VASP was used with optB88-vdW to calculate the densities of states near the Fermi level of the 11 crystals of three elements tabulated below. The calculations use structures previously relaxed with a different method, PBEsol. The column giving mean atomic mass is obtained from each formula and is not an outcome of the calculations.

| crystal | structure | DOS within 0.2 eV of the Fermi level (states/eV per atom) | mean atomic mass (u) |
|---|---|---|---|
| Cd3Te2S | P-3m1 | 0.29 | 104.08 |
| HfMnCo | Imma | 1.14 | 97.45 |
| Ta3W2C5 | C2/m | 0.39 | 97.06 |
| TiPdGe | P-62m | 0.48 | 75.64 |
| CaFe2As2 | I4/mmm | 0.48 | 60.32 |
| Mn2Ni3Pt3 | P4mm | 1.01 | 108.90 |
| Hg2PF | R3m | 0.22 | 112.79 |
| TaSbS5 | I4mm | 0.44 | 66.14 |
| TaSbSe5 | I4mm | 0.44 | 99.65 |
| Zr3HfSi4 | Pm | 0.26 | 70.56 |
| AlCo4Ge3 | R3 | 0.70 | 60.08 |

There is no discernible trend connecting density of states near the Fermi level with mean atomic mass in this set. Of the crystals listed, Hg2PF has the lowest density of states near the Fermi level (0.22 states/eV per atom) and HfMnCo the highest (1.14 states/eV per atom).